**Table of Young's modulus, transverse speed of sound and volume per atom for crystals of four elements**

This table holds calculated values for 13 crystals of four elements. It gives their Young's modulus, transverse speed of sound and volume per atom. SevenNet-0 in SevenNet was used.

```
crystal            Young's modulus (GPa)  transverse speed of sound (km/s)  volume per atom (Å³)
RbNa2BiI6 (Fm-3m)                     19                              1.42                  53.0
ZnCdSi2Bi4 (I-4)                      17                              0.94                  33.2
AlGaInAs3 (P3m1)                      58                              2.16                  25.6
Al2In3As2P3 (Cm)                      71                              2.52                  25.0
ZrHfWMo3 (R3m)                       107                              1.85                  18.4
Ti2PdRuGe4 (Pm)                       92                              2.09                  16.2
HfNbMoC (P-6m2)                      114                              2.02                  15.7
CoPdPt6Si8 (Pm)                       91                              1.73                  14.9
NiPtSiGe (Pmn2_1)                     75                              1.62                  14.5
Mg2ZnCd2O5 (Cm)                       89                              2.57                  14.1
CdSi2SnO6 (C2/c)                      96                              2.78                  13.3
LiHfFeO4 (I-4m2)                     147                              3.00                  11.7
VW2MoC4 (Pmm2)                       347                              3.37                  10.2
```

The largest value of the Young's modulus is 347 GPa, for VW2MoC4. The smallest is 17 GPa, for ZnCdSi2Bi4. Crystals with a larger volume per atom mostly have a lower Young's modulus. One exception is ZrHfWMo3. It has a larger volume per atom than NiPtSiGe (18.4 Å³ against 14.5 Å³), but a higher Young's modulus (107 GPa against 75 GPa).